Computed volume per atom and density of some crystals that contain scandium

The table collects calculated volume per atom and density for 7 crystals that contain scandium. The method was PBEsol+D4, and the program VASP 6.6.1. The mean atomic mass needs no calculation of this kind, since it follows from the formula alone.

```json
[
  {"crystal": "ScTaN", "structure": "P-3m1", "volume per atom (Å³)": 13.6, "mean atomic mass (u)": 80, "density (g/cm³)": 9.8},
  {"crystal": "ScGa3", "structure": "Cu3Au type", "volume per atom (Å³)": 16.1, "mean atomic mass (u)": 64, "density (g/cm³)": 6.6},
  {"crystal": "ScNb", "structure": "WC type", "volume per atom (Å³)": 19.6, "mean atomic mass (u)": 69, "density (g/cm³)": 5.8},
  {"crystal": "ScAl3", "structure": "Cu3Au type", "volume per atom (Å³)": 16.6, "mean atomic mass (u)": 31, "density (g/cm³)": 3.2},
  {"crystal": "ScSi2", "structure": "P6/mmm", "volume per atom (Å³)": 16.1, "mean atomic mass (u)": 34, "density (g/cm³)": 3.5},
  {"crystal": "Sc2C", "structure": "antifluorite", "volume per atom (Å³)": 14.3, "mean atomic mass (u)": 34, "density (g/cm³)": 3.9},
  {"crystal": "ScRu3", "structure": "Cu3Au type", "volume per atom (Å³)": 14.4, "mean atomic mass (u)": 87, "density (g/cm³)": 10.0}
]
```

The density ranges from 3.2 g/cm³ for ScAl3 to 10.0 g/cm³ for ScRu3. There is a tendency for density and mean atomic mass to go together: a higher density generally comes with a higher mean atomic mass.

Not every pair fits, however. For ScGa3 and ScNb the density is 6.6 g/cm³ and 5.8 g/cm³, and the mean atomic mass is 64 u and 69 u, so the higher density here goes with the lower mean atomic mass. Why is ScNb less dense than ScGa3 when its atoms are heavier? Its atoms take up more room, 19.6 Å³ per atom compared with 16.1 Å³, and since density is mean atomic mass over volume per atom, that accounts for the difference.